The density, formation energy and mean nearest-neighbour distance of crystals of space group P6_3/mcm

In the following table I have gathered the density, formation energy and mean nearest-neighbour distance of 12 crystals of space group P6_3/mcm, which were obtained from PET-OMat-S calculations carried out in UPET. It should be said that the mean atomic mass does not come from the calculations but simply from the formula of each crystal.

| crystal | density (g/cm³) | formation energy (eV/atom) | mean nearest-neighbour distance (Å) | mean atomic mass (u) |
|---|---|---|---|---|
| Sc5Sn3 | 5.1 | −0.6920 | 2.9330 | 72.6 |
| Ti2V3Ge3 | 6.4 | −0.4036 | 2.5070 | 58.3 |
| Nb5C6 | 6.6 | −0.0956 | 2.2209 | 48.8 |
| Nb5N6 | 7.3 | −1.0466 | 2.1744 | 49.9 |
| Ti2Nb3Ge3 | 7.5 | −0.5890 | 2.6398 | 74.0 |
| Zr5CuSn3 | 7.6 | −0.5569 | 2.8493 | 97.3 |
| Mn5Sn3 | 7.6 | 0.1699 | 2.6639 | 78.9 |
| Zr5AuSn3 | 8.5 | −0.6099 | 2.9244 | 112.1 |
| Ru5Si3 | 9.1 | −0.3711 | 2.4164 | 73.7 |
| Hf5GaSn3 | 11.6 | −0.4759 | 2.8499 | 146.5 |
| Hf5CoSn3 | 11.7 | −0.3981 | 2.7776 | 145.3 |
| Ta5N6 | 13.4 | −1.1888 | 2.1548 | 89.9 |

The mean atomic mass and the density appear to be linked, since a higher mean atomic mass generally comes with a higher density in this set. One exception can be seen when comparing Zr5CuSn3 with Ru5Si3. Although Zr5CuSn3 has the higher mean atomic mass (97.3 u against 73.7 u), its density of 7.6 g/cm³ is lower than that of Ru5Si3, which is 9.1 g/cm³. Although the atoms of Zr5CuSn3 are heavier, it is the less dense of the two. This is because they take up more room, with a volume per atom of 21.270 Å³ compared with 13.451 Å³ for Ru5Si3, and density is the mean atomic mass divided by the volume per atom. Another case that goes against the trend involves Sc5Sn3 and Nb5C6, where the mean atomic mass of Sc5Sn3 (72.6 u) is higher than that of Nb5C6 (48.8 u), while the density of Sc5Sn3, at 5.1 g/cm³, is lower than that of Nb5C6, at 6.6 g/cm³. Since the atoms of Sc5Sn3 take up more room than those of Nb5C6 (23.566 Å³ against 12.188 Å³), it ends up less dense despite its heavier atoms. Density being mean atomic mass over volume per atom, this difference in volume accounts for the result. Sc5Sn3 and Ru5Si3 have nearly the same mean atomic mass (72.6 u and 73.7 u), but their density differs clearly, being 5.1 g/cm³ for Sc5Sn3 and 9.1 g/cm³ for Ru5Si3.